**Calculated elastic constant C33 and shear modulus for crystals that contain nickel**

The numbers below are calculated, not measured. They give elastic constant C33 and shear modulus for 7 crystals that contain nickel, from MACE-MPA-0 runs in MACE 0.3.16.

| crystal | C33 (GPa) | shear modulus (GPa) |
|---|---|---|
| Co2Ni2RuSi10 (R3m) | 262.5 | 44.2 |
| MnCoNi3Pt3 (P4mm) | 276.5 | 89.9 |
| FeNiO2 (P4/mmm) | 275.7 | 69.6 |
| GaNi3Bi (P-6m2) | 222.0 | 31.0 |
| Ti2CoNiO6 (R3) | 260.4 | 72.4 |
| Co3Ni3CuPt (P-4m2) | 297.1 | 103.2 |
| Co3Ni4Cu (P3m1) | 345.5 | 84.2 |

GaNi3Bi has the lowest shear modulus here, 31.0 GPa. At the other end is Co3Ni3CuPt, with 103.2 GPa. Crystals with a higher shear modulus mostly have a higher elastic constant C33 as well. It's a tendency, not a rule. The trend breaks for MnCoNi3Pt3 and Co3Ni4Cu. Their shear moduli are 89.9 GPa and 84.2 GPa, their elastic constants C33 276.5 GPa and 345.5 GPa. So MnCoNi3Pt3 has the higher shear modulus but a lower elastic constant C33.